For 14 crystals that contain niobium, the density and volume per atom were calculated with HSE06 in the unnamed code and collected in the table below. Mean atomic masses were taken from the composition given by each formula and were not part of the calculated results.

| crystal | structure | mean atomic mass (u) | density (g/cm³) | volume per atom (Å³) |
|---|---|---|---|---|
| NbMo2N3 | P6_322 | 54.5 | 9.02 | 10.0 |
| NbMoN2 | P-6m2 | 54.2 | 8.78 | 10.2 |
| Nb5MoN6 | P-31m | 53.7 | 8.52 | 10.5 |
| NbN | NiAs type | 53.5 | 8.35 | 10.6 |
| TaNb3CN3 | P3m1 | 64.2 | 8.14 | 13.1 |
| TaNbAg2O6 | R3 | 58.6 | 7.96 | 12.2 |
| NbNi2Si2 | I4/mmm | 53.3 | 6.99 | 12.7 |
| TaNbH2O6 | R3 | 37.2 | 6.93 | 8.9 |
| Ba2NbGaO6 | P4/mmm | 53.3 | 6.72 | 13.2 |
| Na2TaNbO6 | R3 | 41.6 | 5.81 | 11.9 |
| TiNbAl12W2 | Pmmm | 52.0 | 5.68 | 15.2 |
| Y3NbO7 | Cmcm | 42.9 | 5.48 | 13.0 |
| KNbO3 | P4mm | 36.0 | 4.61 | 13.0 |
| RbNbO3 | P4mm | 45.3 | 4.54 | 16.5 |

Crystals with a larger volume per atom tended to have a lower density. Not every crystal followed this tendency. TaNb3CN3, with a volume per atom of 13.1 Å³, had a larger volume per atom than Na2TaNbO6 (11.9 Å³), yet its density of 8.14 g/cm³ was higher than the 5.81 g/cm³ of Na2TaNbO6. TaNb3CN3 had a larger volume per atom than Na2TaNbO6 and was still the denser of the two. This followed from its heavier atoms, 64.2 u on average against 41.6 u. Of the crystals listed, RbNbO3 had the largest volume per atom, 16.5 Å³, and TaNbH2O6 had the smallest volume per atom, 8.9 Å³. Divided into the 3 crystals that contain molybdenum and the remaining ones, the table gave mean values of volume per atom of 10.2 Å³ and 12.8 Å³. The volume per atom was almost equal for Ba2NbGaO6 (13.2 Å³) and KNbO3 (13.0 Å³), whereas the density was distinctly different (6.72 g/cm³ and 4.61 g/cm³).